Formation energy, lattice parameter a and density of crystals of space group I-42d

This table holds the calculated formation energy, lattice parameter a and density of 8 crystals of space group I-42d. The calculations were done in UPET at the PET-MAD-S 1.6+D3(BJ) level. The mean atomic mass in the table is not a calculated result. It follows directly from the formula.

| crystal | mean atomic mass (u) | formation energy (eV/atom) | a (Å) | density (g/cm³) |
|---|---|---|---|---|
| LiAlS2 | 24.51 | -1.5464 | 5.517 | 2.09 |
| ScAlN2 | 24.99 | -1.7382 | 4.656 | 3.40 |
| CaSiAs2 | 54.50 | -0.7115 | 6.790 | 3.84 |
| AgGaS2 | 60.43 | -0.6925 | 5.747 | 4.74 |
| CuInS2 | 60.62 | -0.6905 | 5.469 | 4.83 |
| AlAgSe2 | 73.20 | -0.7199 | 5.965 | 5.03 |
| LiGaTe2 | 82.97 | -0.7499 | 6.294 | 4.72 |
| InAgSe2 | 95.16 | -0.5035 | 6.121 | 5.75 |

The formation energy is highest for InAgSe2 (-0.5035 eV/atom) and lowest for ScAlN2 (-1.7382 eV/atom). In most cases, the crystal with the higher formation energy also has the higher density.

AgGaS2 and AlAgSe2 go against this tendency. With a formation energy of -0.6925 eV/atom, AgGaS2 is above AlAgSe2 (-0.7199 eV/atom), while the density of AgGaS2, 4.74 g/cm³, is lower than that of AlAgSe2, 5.03 g/cm³. Among the entries, 3 crystals contain aluminium. Their formation energy averages -1.3348 eV/atom, and that of the other crystals -0.6696 eV/atom.